Overview of maximum atomic spin moment and maximum gap near the Fermi level in point defects in crystals that contain selenium

This table collects calculated maximum atomic spin moment and maximum gap near the Fermi level for 7 point defects in crystals that contain selenium. The calculations used HSE06+D3(BJ) and were carried out in VASP. Before the present calculations, each structure was relaxed with r2SCAN+D3(BJ).

| crystal | crystal structure | defect | max. spin moment of an atom (μB) | max. gap near the Fermi level (eV) |
|---|---|---|---|---|
| WSe2 | P6_3/mmc | Li-doped, cell of 54 atoms | 0.1 | 0.55 |
| Mo2TeSe3 | P-6m2 | Cl-doped, cell of 36 atoms | 0.2 | 0.81 |
| InBi3Se6 | Cm | Si-doped, cell of 30 atoms | 0.2 | 0.59 |
| Ga3Se2S | P3m1 | Bi-doped, cell of 36 atoms | 0.2 | 1.18 |
| AlSe | P6_3mc | As-doped, cell of 48 atoms | 0.2 | 0.94 |
| InSe | P-6m2 | B-doped, cell of 32 atoms | 0.2 | 0.68 |
| GaSe | P-6m2 | Nb-doped, cell of 32 atoms | 1.4 | 1.41 |

In general, a larger maximum atomic spin moment goes with a larger maximum gap near the Fermi level in this table.